Density, volume per atom and c-axis lattice thermal conductivity at 300 K of crystals that contain aluminium

Calculated density, volume per atom and c-axis lattice thermal conductivity at 300 K for 9 crystals that contain aluminium (PBEsol, the unnamed code). Unlike the other columns, the mean atomic mass follows from the formula alone.

```
crystal,density (g/cm³),volume per atom (Å³),mean atomic mass (u),c-axis lattice thermal conductivity at 300 K (W/(m K))
AlGaIn2Sb4 (P-4m2),5.342,31.6,101.67,10.03
AlGa3Sb4 (P3m1),5.237,28.7,90.40,21.56
Al2In3As5 (I-4m2),4.954,25.9,77.30,8.52
AlGa2SbAs2 (P3m1),4.913,24.7,73.01,17.83
AlGaInAs3 (P3m1),4.929,24.5,72.72,13.87
AlIn3P4 (P3m1),4.271,24.1,61.92,25.04
AlGa7N8 (P3m1),5.781,11.3,39.19,131.09
Al2Ga3N5 (R3m),5.020,11.0,33.32,77.72
GaAl3N4 (P6_3mc),4.013,10.7,25.84,118.21
```

Where the mean atomic mass is higher, the c-axis lattice thermal conductivity at 300 K tends to be lower. AlGa3Sb4 goes against this: its mean atomic mass is higher than that of AlGaInAs3 (90.40 u against 72.72 u), yet its c-axis lattice thermal conductivity at 300 K of 21.56 W/(m K) is higher than the 13.87 W/(m K) of AlGaInAs3. AlGa7N8 has the highest c-axis lattice thermal conductivity at 300 K, at 131.09 W/(m K). Al2In3As5 has the lowest, at 8.52 W/(m K). For the 3 entries that contain nitrogen, the mean c-axis lattice thermal conductivity at 300 K comes to 109.01 W/(m K), against 16.14 W/(m K) for the others.